## Table of band gaps for crystals that contain arsenic

This table gives band gaps for 16 crystals that contain arsenic. None of these values are measured. They come from PBE0@PBE calculations carried out in GPAW. Before these calculations, the structures were relaxed with a different method, PBEsol. Unlike the other columns, the mean atomic mass follows from the chemical formula and needs no calculation.

<table>
<tr><th>crystal</th><th>mean atomic mass (u)</th><th>band gap (eV)</th></tr>
<tr><td>Ga3In2As5 (C2)</td><td>81</td><td>1.3</td></tr>
<tr><td>Ga2In2AsP3 (Amm2)</td><td>67</td><td>2.1</td></tr>
<tr><td>Al3Sb2As (P3m1)</td><td>67</td><td>1.7</td></tr>
<tr><td>Ag3AsO3 (R3c)</td><td>64</td><td>3.7</td></tr>
<tr><td>GaAlAs2 (Ima2)</td><td>62</td><td>2.4</td></tr>
<tr><td>AlGa3As3P (R3m)</td><td>61</td><td>2.5</td></tr>
<tr><td>Ga3AsP2 (P-4m2)</td><td>58</td><td>2.7</td></tr>
<tr><td>Ga3AsP2 (Cc)</td><td>58</td><td>2.8</td></tr>
<tr><td>Al4SbAs3 (Amm2)</td><td>57</td><td>2.0</td></tr>
<tr><td>Al2GaAs2P (P3m1)</td><td>51</td><td>2.6</td></tr>
<tr><td>Al4As3P (Cm)</td><td>45</td><td>3.0</td></tr>
<tr><td>Al3As2P (P3m1)</td><td>44</td><td>2.7</td></tr>
<tr><td>Al8SbAs3P4 (R3m)</td><td>43</td><td>2.1</td></tr>
<tr><td>AlAsO4 (I-4)</td><td>28</td><td>7.2</td></tr>
<tr><td>NaAsF6 (Fm-3m)</td><td>26</td><td>8.5</td></tr>
<tr><td>LiAsF6 (R-3)</td><td>24</td><td>8.4</td></tr>
</table>

Crystals with a higher mean atomic mass mostly have a smaller band gap, though this is a tendency and not a strict rule. Ag3AsO3 and Al8SbAs3P4 go against this trend. Ag3AsO3 has the higher mean atomic mass of the two (64 u against 43 u), yet its band gap (3.7 eV) is larger than that of Al8SbAs3P4 (2.1 eV). Looking at the band gap column, the largest value is 8.5 eV for NaAsF6 and the smallest is 1.3 eV for Ga3In2As5.